### Data set on crystals that contain copper, with Fermi velocities

This entry records Fermi velocities of 15 crystals that contain copper. The values were calculated with r2SCAN+rVV10, using VASP. The crystal structures had been relaxed with PBEsol beforehand. The mean atomic mass was not calculated but followed from the formula.

```
crystal            mean Fermi velocity (×10⁵ m/s)  mean atomic mass (u)
InCu2Ag (F-43m)                              13.5                  87.4
CuAu (CsCl type)                             13.1                 130.3
NiCuAuSn (F-43m)                              7.6                 109.5
NiCuPdSn (F-43m)                              7.4                  86.8
Cu3Pt (C2/m)                                  7.2                  96.4
AlCuPt2 (P4/mmm)                              6.3                 120.2
AlCuRe2 (Pmmm)                                4.8                 115.7
AlCoCuW (P4mm)                                4.1                  83.3
Cu2Rh (CdI2 type)                             4.1                  76.7
NiCu (R-3m)                                   4.0                  61.1
Mn2AlCu (Pmmm)                                3.7                  50.1
NiCu (Cmmm)                                   3.4                  61.1
Ni2CuRu (R3m)                                 3.2                  70.5
TiCuO2 (R-3m)                                 3.0                  35.9
CoCu2Ag (Pmm2)                                2.9                  73.5
```

- In Fermi velocity, the table spanned 2.9 ×10⁵ m/s (CoCu2Ag) to 13.5 ×10⁵ m/s (InCu2Ag).
- In most pairs of crystals, the one with the higher mean atomic mass also had the higher Fermi velocity.
- AlCuPt2 and InCu2Ag did not fit the tendency. AlCuPt2 had the higher mean atomic mass, 120.2 u against 87.4 u, and still the lower Fermi velocity, 6.3 ×10⁵ m/s against 13.5 ×10⁵ m/s.
- With a mean atomic mass of 87.4 u, InCu2Ag was close to NiCuPdSn at 86.8 u. In Fermi velocity, however, the two stood apart, at 13.5 ×10⁵ m/s and 7.4 ×10⁵ m/s.